Crystals that contain selenium: mean nearest-neighbour distance and density

The table holds calculated mean nearest-neighbour distance and density. It covers 8 crystals that contain selenium. The method is SevenNet-0+D3(BJ), and the program is SevenNet 0.13.0. The column of mean atomic mass comes from the chemical formula alone.

<table>
<tr><th>crystal</th><th>structure</th><th>mean atomic mass (u)</th><th>mean nearest-neighbour distance (Å)</th><th>density (g/cm³)</th></tr>
<tr><td>HgSnSe2</td><td>R3m</td><td>119.3</td><td>2.70</td><td>6.7</td></tr>
<tr><td>Bi2SeO2</td><td>I4/mmm</td><td>105.8</td><td>2.51</td><td>9.5</td></tr>
<tr><td>Al2GaTl3TeSe5</td><td>Cm</td><td>104.9</td><td>2.51</td><td>6.1</td></tr>
<tr><td>W2SeS3</td><td>Cm</td><td>90.5</td><td>2.42</td><td>8.4</td></tr>
<tr><td>CdPSe3</td><td>R-3</td><td>76.1</td><td>2.33</td><td>5.3</td></tr>
<tr><td>ZnSe</td><td>P6_3mc</td><td>72.2</td><td>2.45</td><td>5.3</td></tr>
<tr><td>Ga4Se3S</td><td>P3m1</td><td>68.5</td><td>2.43</td><td>4.7</td></tr>
<tr><td>ZnAl2Se2S2</td><td>Cmm2</td><td>48.8</td><td>2.32</td><td>3.7</td></tr>
</table>

The mean nearest-neighbour distance ranges from 2.32 Å for ZnAl2Se2S2 to 2.70 Å for HgSnSe2. Where the mean nearest-neighbour distance is larger, the mean atomic mass is usually higher too.

Compare ZnSe with W2SeS3. The mean nearest-neighbour distance of ZnSe, 2.45 Å, is larger than the 2.42 Å of W2SeS3. The mean atomic mass of ZnSe, 72.2 u, is lower than the 90.5 u of W2SeS3. This goes against the tendency. Ga4Se3S and CdPSe3 are a further exception. Ga4Se3S has the larger mean nearest-neighbour distance, at 2.43 Å against 2.33 Å. Its mean atomic mass is still lower, at 68.5 u against 76.1 u.